Calculated longitudinal speed of sound, density, entropy at 298 K and linear thermal expansion coefficient at 300 K of crystals that contain hydrogen

For 9 crystals that contain hydrogen, the longitudinal speed of sound, density, entropy at 298 K and linear thermal expansion coefficient at 300 K were calculated in UPET at the PET-OMAD-S level and are listed in the table.

| crystal | structure | longitudinal speed of sound (km/s) | density (g/cm³) | entropy at 298 K (J/(K·mol of atoms)) | linear thermal expansion at 300 K (×10⁻⁶/K) |
|---|---|---|---|---|---|
| Lu3TiH8 | Pm-3m | 5.32 | 8.74 | 13 | 7.81 |
| GaHO2 | Pmn2_1 | 7.30 | 5.43 | 12 | 9.07 |
| BaAlGeH | P3m1 | 4.45 | 4.76 | 28 | 15.20 |
| BaSr2Al3Ge3H3 | R3 | 4.72 | 4.38 | 27 | 17.46 |
| SrGaSiH | P3m1 | 4.91 | 4.29 | 26 | 18.08 |
| Sr3Ga3SiGe2H3 | R3 | 4.43 | 4.88 | 28 | 19.02 |
| Sr4H4BrCl3 | I4mm | 4.33 | 3.88 | 27 | 21.79 |
| SrHBr | P4/nmm | 3.82 | 4.48 | 30 | 23.23 |
| K4HF3 | Pm-3m | 4.50 | 2.32 | 32 | 41.46 |

At the two ends of the density range are Lu3TiH8, with 8.74 g/cm³, and K4HF3, with 2.32 g/cm³. The density mostly runs against the linear thermal expansion coefficient at 300 K. A crystal whose linear thermal expansion coefficient at 300 K is larger usually has a lower density. An exception appears with Sr3Ga3SiGe2H3, whose linear thermal expansion coefficient at 300 K of 19.02 ×10⁻⁶/K exceeds that of BaSr2Al3Ge3H3 (17.46 ×10⁻⁶/K). Its density, 4.88 g/cm³, is nevertheless higher than that of BaSr2Al3Ge3H3, 4.38 g/cm³. SrHBr and SrGaSiH also go against the trend: SrHBr has the larger linear thermal expansion coefficient at 300 K (23.23 ×10⁻⁶/K against 18.08 ×10⁻⁶/K), yet its density is higher than that of SrGaSiH (4.48 g/cm³ against 4.29 g/cm³).